Comparing transverse speed of sound, formation energy and mean nearest-neighbour distance across crystals that contain selenium

In this example we look at 12 crystals that contain selenium. For each of them the table gives the transverse speed of sound, formation energy and mean nearest-neighbour distance, all calculated with r2SCAN using the unnamed code.

| crystal | structure | transverse speed of sound (km/s) | formation energy (eV/atom) | mean nearest-neighbour distance (Å) |
|---|---|---|---|---|
| Hg4TeSe3 | P3m1 | 1.281 | -0.224 | 2.6980 |
| Hg2SeS | Cm | 1.326 | -0.234 | 2.5968 |
| CdHg2Te2Se | P3m1 | 1.386 | -0.353 | 2.7602 |
| PdSe2 | Pa-3 | 1.466 | -0.286 | 2.4657 |
| GaInAg2Se4 | I-4 | 1.651 | -0.538 | 2.5043 |
| GeSn2Te2Se2 | C2/m | 1.670 | -0.189 | 2.8770 |
| Cd4SeS3 | P3m1 | 1.816 | -0.806 | 2.5579 |
| MgGa2Te3Se | P1 | 1.914 | -0.675 | 2.5458 |
| Ba2AlOsSe6 | Fm-3m | 1.935 | -0.942 | 2.7104 |
| Ga2CuAgTe2Se2 | C2 | 1.984 | -0.423 | 2.5091 |
| SnSeS | Imma | 2.303 | -0.464 | 2.6298 |
| Y2Se3 | Immm | 2.373 | -2.201 | 2.8503 |

There is a clear inverse trend between the transverse speed of sound and the formation energy. On the whole, the crystals with a higher transverse speed of sound show a lower formation energy. Not every pair follows the trend, however. GeSn2Te2Se2 has a higher transverse speed of sound than CdHg2Te2Se, with 1.670 km/s compared with 1.386 km/s, but its formation energy of -0.189 eV/atom is higher than the -0.353 eV/atom of CdHg2Te2Se. We see the same kind of exception when we compare Ga2CuAgTe2Se2 with Cd4SeS3. The transverse speed of sound of Ga2CuAgTe2Se2 is higher, 1.984 km/s rather than 1.816 km/s, but its formation energy is higher, with -0.423 eV/atom for Ga2CuAgTe2Se2 and -0.806 eV/atom for Cd4SeS3.

A calculation of this kind does not reveal whether each crystal can be made in practice, and some of the crystals here exist only on paper.